## Data set of crystals that contain calcium: maximum zone-centre phonon frequency without LO shift and mean nearest-neighbour distance

The maximum zone-centre phonon frequency without LO shift and mean nearest-neighbour distance listed here for 7 crystals that contain calcium are calculated values. We obtained them with revPBE+D3(BJ) in VASP.

<table>
<tr><th>crystal</th><th>max. phonon at Γ, no LO shift (cm⁻¹)</th><th>mean nearest-neighbour distance (Å)</th></tr>
<tr><td>Ca3PbO (Pm-3m)</td><td>297.0</td><td>2.60</td></tr>
<tr><td>BaCa3O (Pm-3m)</td><td>217.6</td><td>2.86</td></tr>
<tr><td>CaS (zinc blende)</td><td>270.4</td><td>2.70</td></tr>
<tr><td>CaS (P6_3/mmc)</td><td>272.4</td><td>2.74</td></tr>
<tr><td>CaS (rock salt)</td><td>244.3</td><td>2.81</td></tr>
<tr><td>Ca3SnO (Pm-3m)</td><td>309.4</td><td>2.58</td></tr>
<tr><td>Ca3GeO (Pm-3m)</td><td>361.0</td><td>2.53</td></tr>
</table>

BaCa3O has the largest mean nearest-neighbour distance in the table, at 2.86 Å. The smallest mean nearest-neighbour distance belongs to Ca3GeO, at 2.53 Å. As a rule, the maximum zone-centre phonon frequency without LO shift is lower where the mean nearest-neighbour distance is larger. This is a tendency, not a strict law. CaS (P6_3/mmc) and CaS (zinc blende) are an example where the tendency fails: the mean nearest-neighbour distance of CaS (P6_3/mmc) is larger (2.74 Å against 2.70 Å), and still its maximum zone-centre phonon frequency without LO shift, 272.4 cm⁻¹, is higher than the 270.4 cm⁻¹ found for CaS (zinc blende). Moving one element down a group of the periodic table while keeping the rest fixed gives Ca3GeO 2.53 Å, Ca3SnO 2.58 Å, Ca3PbO 2.60 Å. The mean nearest-neighbour distance grows at every step.